This table holds calculated Poisson's ratio, Young's modulus and formation energy for 13 crystals that contain carbon. The calculations used LDA and were run in CP2K. The mean atomic mass in the table is not a result of the calculations. It follows from the formula of each crystal.

| crystal | Poisson's ratio | Young's modulus (GPa) | mean atomic mass (u) | formation energy (eV/atom) |
|---|---|---|---|---|
| SiCO4 (F-43m) | 0.3391 | 180.7 | 17.35 | -1.868 |
| SiC (wurtzite) | 0.1645 | 461.9 | 20.05 | -0.251 |
| TiSiC2 (P-4m2) | 0.3600 | 169.0 | 24.99 | -0.014 |
| Si5C (P3m1) | 0.2536 | 160.7 | 25.41 | 0.284 |
| TiC (rock salt) | 0.2171 | 494.2 | 29.94 | -0.946 |
| VC (rock salt) | 0.2173 | 593.1 | 31.48 | -0.538 |
| Si6SnC (Pm) | 0.2289 | 168.1 | 37.40 | 0.183 |
| Si3SnC2 (P321) | 0.2116 | 248.3 | 37.83 | 0.313 |
| Si2SnC (I-42d) | 0.2255 | 198.8 | 46.72 | 0.319 |
| GeSn5C6 (P31m) | 0.1994 | 276.2 | 61.52 | 0.770 |
| Ge7C (P-43m) | 0.2210 | 148.8 | 65.05 | 0.313 |
| SnC (wurtzite) | 0.2037 | 259.2 | 65.36 | 0.826 |
| SnC (P6_3mc) | 0.2059 | 257.1 | 65.36 | 0.825 |

- The Young's modulus and the Poisson's ratio tend to move in opposite directions in this set.
- The tendency does not hold for SiCO4 and Ge7C. With 180.7 GPa against 148.8 GPa, SiCO4 has the higher Young's modulus, but its Poisson's ratio, 0.3391, is higher than that of Ge7C, 0.2210.
- The Poisson's ratio is highest for TiSiC2 (0.3600) and lowest for SiC (0.1645).